Here we list elastic constant C44, elastic constant C11 and mean nearest-neighbour distance for 15 crystals of space group P4/mmm. The calculations used PET-OMat-S and were run in UPET 0.3.1.

```
crystal    C44 (GPa)  C11 (GPa)  mean nearest-neighbour distance (Å)
GaTlSeS           17     108.79                               2.7903
InNi2Au           79     213.86                               2.7119
Ba2CeWS6          19     111.30                               2.6786
TaAlRu2          103     359.99                               2.6738
CoMo3            108     348.25                               2.6710
YCoGe5            19     115.04                               2.6235
FeNi2Pd          118     238.34                               2.5865
NiCu2Ru           96     205.72                               2.5437
ZnAl3Co12         90     195.18                               2.5241
Fe2Ni9Pt         124     259.95                               2.4882
Mg6Zn2GaN          7      89.63                               2.4368
SnPbSeO2          24     195.67                               2.3857
K2OsMoO6          87     352.74                               2.1171
CsYCr2O6          73     171.24                               2.0936
Ni7CuC2           37     296.40                               2.0133
```

Among these crystals, the elastic constant C11 of TaAlRu2 is highest, at 359.99 GPa. The elastic constant C11 of Mg6Zn2GaN is lowest, at 89.63 GPa. As a rule of thumb, a higher elastic constant C11 comes with a higher elastic constant C44 in this table. Some crystals do not follow it. One exception is K2OsMoO6. It has a higher elastic constant C11 than FeNi2Pd (352.74 GPa against 238.34 GPa), but its elastic constant C44 is lower (87 GPa against 118 GPa). ZnAl3Co12 and SnPbSeO2 have nearly the same elastic constant C11 (195.18 GPa and 195.67 GPa). Their elastic constant C44 differs clearly: 90 GPa against 24 GPa.